**Films with (001) faces: electron affinity and mean nearest-neighbour distance**

Calculated values of electron affinity and mean nearest-neighbour distance are given for 7 films with (001) faces. The calculations used r2SCAN in VASP 6.6.1.

| crystal | crystal structure | film | electron affinity (eV) | mean nearest-neighbour distance (Å) |
|---|---|---|---|---|
| BaCl2(001) | Pnma | 4.7 Å | 1.764 | 3.04 |
| CaZnF4(001) | I4_1/a | 5.5 Å | 2.683 | 1.97 |
| YN(001) | rock salt | 12.1 Å | 2.695 | 2.37 |
| PbTe(001) | rock salt | 16.1 Å | 3.585 | 3.14 |
| KTcO4(001) | I4_1/a | 6.3 Å | 4.011 | 1.89 |
| InN(001) | rock salt | 18.6 Å | 4.284 | 2.32 |
| RuSe2(001) | Pa-3 | 12.0 Å | 4.391 | 2.42 |

The mean nearest-neighbour distance of PbTe(001) is the largest in the table, at 3.14 Å, and that of KTcO4(001) the smallest, at 1.89 Å. Sorting by mean nearest-neighbour distance does not bring the electron affinity into any clear order.